Films with (010) faces that contain silicon, surface energy and density of states near the Fermi level

The numbers in this table are calculated, not measured: surface energy and density of states near the Fermi level for 10 films with (010) faces that contain silicon, from PBEsol runs in GPAW.

| crystal | crystal structure | film | surface energy (J/m²) | DOS within 0.2 eV of the Fermi level (states/eV per atom) |
|---|---|---|---|---|
| TaWSi4(010) | Cmmm | 4.0 Å | 2.50 | 1.089 |
| Pd2SiGe(010) | P2_1/m | 5.2 Å | 1.40 | 0.424 |
| Zr2SiC(010) | Pmc2_1 | 5.0 Å | 2.23 | 0.801 |
| TiTaSi4(010) | Amm2 | 3.5 Å | 2.23 | 0.980 |
| Si4GeC(010) | Imm2 | 7.3 Å | 1.32 | 0.203 |
| MoSi2C3(010) | Imm2 | 19.2 Å | 1.72 | 0.408 |
| ZrTiSi2(010) | Pmc2_1 | 10.3 Å | 2.53 | 0.721 |
| ScVSi2(010) | Pmc2_1 | 15.1 Å | 1.99 | 0.670 |
| HfSi(010) | Pnma | 3.8 Å | 2.17 | 0.648 |
| Ni2SiGe(010) | P2_1/m | 8.4 Å | 1.91 | 0.409 |

In most cases the crystal with the higher surface energy also has the higher density of states near the Fermi level. ZrTiSi2(010) and TiTaSi4(010) don't fit this. The surface energy of ZrTiSi2(010) is higher (2.53 J/m² vs. 2.23 J/m²), but its density of states near the Fermi level of 0.721 states/eV per atom is lower than the 0.980 states/eV per atom of TiTaSi4(010). A close match in surface energy doesn't mean a close density of states near the Fermi level. Compare TaWSi4(010) (2.50 J/m², 1.089 states/eV per atom) with ZrTiSi2(010) (2.53 J/m², 0.721 states/eV per atom).